This entry recorded the minimum direct gap and electron affinity of 13 sheets that contain bismuth. All values were calculated at the HSE06@PBE level with GPAW. Structural relaxation had been carried out earlier with a different method, PBE+D3(BJ).

```
crystal                     form  minimum direct gap (eV)  electron affinity (eV)
Bi2S2O              single layer                     1.23                    3.99
Bi2Se2S             single layer                     1.75                    4.80
CdBiClO2                2 layers                     4.11                    3.86
Bi2Te3      parallel, Te over Bi                     1.05                    4.13
Bi4Te4SeS           single layer                     1.78                    4.25
BiClO                   3 layers                     4.22                    4.59
BiAsN2F2            single layer                     3.32                    3.37
Bi2Se3              single layer                     1.76                    4.80
BiBr3                   2 layers                     3.65                    4.01
Bi2S3         parallel, S over S                     1.66                    5.08
Bi5SbTe9            single layer                     1.63                    4.09
LaBiS2O             single layer                     1.28                    4.13
BiSb3Te5Se          single layer                     1.33                    4.07
```

No clear relation between the minimum direct gap and the electron affinity appeared in this table. The 4 crystals that contain tellurium had a mean minimum direct gap of 1.45 eV, the others a mean of 2.55 eV. The largest minimum direct gap was calculated for BiClO, at 4.22 eV, and the smallest minimum direct gap for Bi2Te3, at 1.05 eV.